### Computed mean nearest-neighbour distance, formation energy and minimum direct gap across crystals of three elements

We report the mean nearest-neighbour distance, formation energy and minimum direct gap of 8 crystals of three elements. The values were obtained from revPBE calculations in the unnamed code. Unlike the other columns, the mean atomic mass was not calculated but taken from the formula.

```
crystal                    mean nearest-neighbour distance (Å)  mean atomic mass (u)  formation energy (eV/atom)  minimum direct gap (eV)
AlBiO3 (cubic perovskite)                                 2.07                    57                       -1.80                     1.99
Zr3HfO8 (P-4m2)                                           2.08                    48                       -3.21                     4.15
Ge5SnN8 (Pm)                                              1.88                    42                        0.23                     1.19
SiGe5N8 (Pm)                                              1.83                    36                       -0.03                     2.11
BaBe3O4 (P-62c)                                           1.75                    29                       -2.57                     4.52
ScAlO3 (cubic perovskite)                                 1.99                    24                       -2.65                     2.24
SrBe3O4 (P-62c)                                           1.72                    22                       -2.61                     4.23
CaBe3O4 (P-62c)                                           1.70                    16                       -2.59                     4.00
```

Crystals with a higher mean atomic mass tend to have a larger mean nearest-neighbour distance as well. A departure from this pattern appears for SiGe5N8 and ScAlO3. The mean atomic mass is higher for SiGe5N8 (36 u) than for ScAlO3 (24 u), yet the mean nearest-neighbour distance is smaller for SiGe5N8 (1.83 Å) than for ScAlO3 (1.99 Å). Of all crystals listed, Zr3HfO8 has the largest mean nearest-neighbour distance (2.08 Å), while CaBe3O4 has the smallest mean nearest-neighbour distance (1.70 Å). Along CaBe3O4 1.70 Å, SrBe3O4 1.72 Å, BaBe3O4 1.75 Å, where only one element changes down a group, each step raises the mean nearest-neighbour distance.